We start from 10 films with (11-20) faces. For each of them the table gives the electron affinity, surface energy and band gap, calculated at the PBE level with Quantum ESPRESSO.

| crystal | crystal structure | film | electron affinity (eV) | surface energy (J/m²) | band gap (eV) |
|---|---|---|---|---|---|
| ScGaN2(11-20) | P3m1 | 6.7 Å | 2.574 | 1.3 | 1.9 |
| InN(11-20) | wurtzite | 5.3 Å | 4.812 | 1.3 | 0.4 |
| AlB3N4(11-20) | P3m1 | 6.8 Å | 3.118 | 0.8 | 2.2 |
| LaYSb2(11-20) | R-3m | 4.5 Å | 3.464 | 0.8 | 0.7 |
| AlGaPN(11-20) | R3m | 5.3 Å | 4.602 | 0.7 | 0.7 |
| AlGa2As3(11-20) | P3m1 | 8.1 Å | 3.982 | 0.6 | 1.1 |
| MgZn3SeS3(11-20) | R3m | 5.9 Å | 3.476 | 0.4 | 2.6 |
| In2PN(11-20) | P3m1 | 7.8 Å | 4.612 | 0.4 | 0.6 |
| Ga2PN(11-20) | P3m1 | 7.1 Å | 4.309 | 0.3 | 1.0 |
| Cs2HF(11-20) | R-3m | 6.6 Å | 0.865 | 0.2 | 2.3 |

No crystal in the table exceeds MgZn3SeS3(11-20) in band gap (2.6 eV), and none falls below InN(11-20) (0.4 eV). Crystals with a larger electron affinity mostly have a smaller band gap, although this is a tendency rather than a strict rule. MgZn3SeS3(11-20) and ScGaN2(11-20) go against this. The electron affinity is larger for MgZn3SeS3(11-20) (3.476 eV) than for ScGaN2(11-20) (2.574 eV), whereas the band gap of MgZn3SeS3(11-20), 2.6 eV, is larger than that of ScGaN2(11-20), 1.9 eV. Split the table into the 3 crystals that contain phosphorus and the rest. The mean band gap is 0.8 eV in the first group and 1.6 eV in the second. Although LaYSb2(11-20) and MgZn3SeS3(11-20) agree closely in electron affinity (3.464 eV and 3.476 eV), the band gap of LaYSb2(11-20) is 0.7 eV and that of MgZn3SeS3(11-20) is 2.6 eV.